Calculations with PBE in FLEUR MaX-R8.1 supply the Fermi velocity, maximum atomic spin moment and density of states near the Fermi level of 18 crystals that contain iridium, which the following table sets side by side. One column, the mean atomic mass, stands apart: the formula determines it, not the calculations.

```
crystal    structure  mean Fermi velocity (×10⁵ m/s)  max. spin moment of an atom (μB)  mean atomic mass (u)  DOS within 0.2 eV of the Fermi level (states/eV per atom)
Al2CoIr       P4/mmm                            4.44                              0.34                    76                                                      0.282
CrIr3     Cu3Au type                            5.47                              1.71                   157                                                      0.728
AlCoNiIr       F-43m                            2.59                              1.36                    84                                                      0.747
CoCuAgIr        P3m1                            3.37                              1.87                   106                                                      0.922
AlCo2Ir       P4/mmm                            2.83                              1.13                    84                                                      0.929
FeNiPdIr        Pmmm                            3.24                              3.08                   103                                                      0.936
AlCoCuIr       F-43m                            2.62                              0.99                    85                                                      1.053
AlCoAgIr       F-43m                            2.65                              1.26                    97                                                      1.092
NiCuIr          P3m1                            2.82                              0.52                   105                                                      1.174
AgIr            R-3m                            3.42                              0.37                   150                                                      1.201
FeNi2Ir        P-3m1                            2.51                              2.77                    91                                                      1.294
Co2Ir      CdI2 type                            3.11                              1.78                   103                                                      1.312
Co3Ir           R-3m                            2.88                              1.83                    92                                                      1.317
NiIr2      CdI2 type                            3.79                              0.09                   148                                                      1.351
Co2Ir         I4/mmm                            3.03                              1.59                   103                                                      1.430
Co3Ir     Cu3Au type                            2.95                              1.62                    92                                                      1.501
Ni2AuIr         Pmmm                            2.02                              0.25                   127                                                      1.508
IrRu       CsCl type                            3.44                              0.57                   147                                                      1.794
```

No crystal here has a maximum atomic spin moment above that of FeNiPdIr, 3.08 μB, and none falls below that of NiIr2, 0.09 μB. The density of states near the Fermi level and the maximum atomic spin moment show no clear relation in this table. Co3Ir (Cu3Au type) and Ni2AuIr have nearly the same density of states near the Fermi level, 1.501 states/eV per atom and 1.508 states/eV per atom, but clearly different maximum atomic spin moments, 1.62 μB and 0.25 μB.